# Status of the minimum direct gaps calculations for crystals that contain gallium

The table below lists the minimum direct gaps I have calculated so far for 8 crystals that contain gallium, using BLYP in Quantum ESPRESSO 7.5. All structures were relaxed beforehand with PBE, and I kept them fixed for the calculations reported here. The mean atomic mass column is taken from the formulas and not from any of the runs.

| crystal | structure | minimum direct gap (eV) | mean atomic mass (u) |
|---|---|---|---|
| Ga2O3 | C2/m | 2.1 | 37 |
| ScAlGaN3 | Imm2 | 2.1 | 31 |
| GaAlP2 | R3m | 1.7 | 40 |
| LuAlGaN3 | Imm2 | 1.8 | 52 |
| Ga2Tl2Te3Se | Fmm2 | 0.6 | 126 |
| Zn3GaInO6 | R3m | 1.1 | 43 |
| ScAlGaInO6 | R3 | 3.3 | 35 |
| YGaN2 | I4_1/amd | 1.8 | 47 |

I see a general tendency for a larger minimum direct gap to go with a lower mean atomic mass. I note an exception in LuAlGaN3 compared with Zn3GaInO6: its minimum direct gap is larger (1.8 eV versus 1.1 eV), while its mean atomic mass is higher (52 u versus 43 u). For the 4 entries that contain aluminium, I get a mean minimum direct gap of 2.2 eV. The other crystals give a mean of 1.4 eV. I find the largest minimum direct gap for ScAlGaInO6, at 3.3 eV, and the smallest minimum direct gap for Ga2Tl2Te3Se, at 0.6 eV. These results do not establish that all of the crystals can be made. Some of them exist so far only on paper.